Crystals that contain iridium: Young's modulus, minimum optical phonon frequency and elastic constant C44

We calculated the Young's modulus, minimum optical phonon frequency and elastic constant C44 of 13 crystals that contain iridium with MACE-MPA-0, using MACE 0.3.16. The results are shown in the table below.

<table>
<tr><th>crystal</th><th>Young's modulus (GPa)</th><th>min. optical phonon at Γ (cm⁻¹)</th><th>C44 (GPa)</th></tr>
<tr><td>Rb4AuIrC4 (P-3m1)</td><td>41</td><td>35.47</td><td>4.48</td></tr>
<tr><td>Al9AgIrRu (P4mm)</td><td>73</td><td>40.59</td><td>19.44</td></tr>
<tr><td>LaIrPb2O6 (R-3)</td><td>69</td><td>47.86</td><td>34.11</td></tr>
<tr><td>TaIr2Mo5 (P-4m2)</td><td>219</td><td>49.85</td><td>61.56</td></tr>
<tr><td>NbIr2Mo5 (P-4m2)</td><td>219</td><td>57.23</td><td>63.70</td></tr>
<tr><td>Ir2Sb (antifluorite)</td><td>150</td><td>140.03</td><td>64.83</td></tr>
<tr><td>Mn6PtIr (P-6m2)</td><td>219</td><td>87.13</td><td>65.55</td></tr>
<tr><td>TiIr2W (P4/mmm)</td><td>262</td><td>68.84</td><td>69.71</td></tr>
<tr><td>AlRhIr (P3m1)</td><td>254</td><td>73.56</td><td>81.36</td></tr>
<tr><td>Ta3Ir (Pm-3n)</td><td>265</td><td>77.96</td><td>83.41</td></tr>
<tr><td>NiIrRu2 (P3m1)</td><td>379</td><td>97.59</td><td>121.00</td></tr>
<tr><td>AlInIr6 (P4/mmm)</td><td>276</td><td>67.91</td><td>133.72</td></tr>
<tr><td>ScTiIr6B (F-43m)</td><td>349</td><td>90.63</td><td>138.85</td></tr>
</table>

There is a tendency in the table: where the elastic constant C44 is higher, the minimum optical phonon frequency is usually higher as well. It is a tendency, not a strict law, so some crystals may not follow it. AlInIr6 does not follow this pattern. Its elastic constant C44 of 133.72 GPa is higher than the 64.83 GPa of Ir2Sb, yet its minimum optical phonon frequency, 67.91 cm⁻¹, is lower than that of Ir2Sb (140.03 cm⁻¹). The minimum optical phonon frequency spans a range from 35.47 cm⁻¹ for Rb4AuIrC4 up to 140.03 cm⁻¹ for Ir2Sb. These are the lowest and highest values in the table.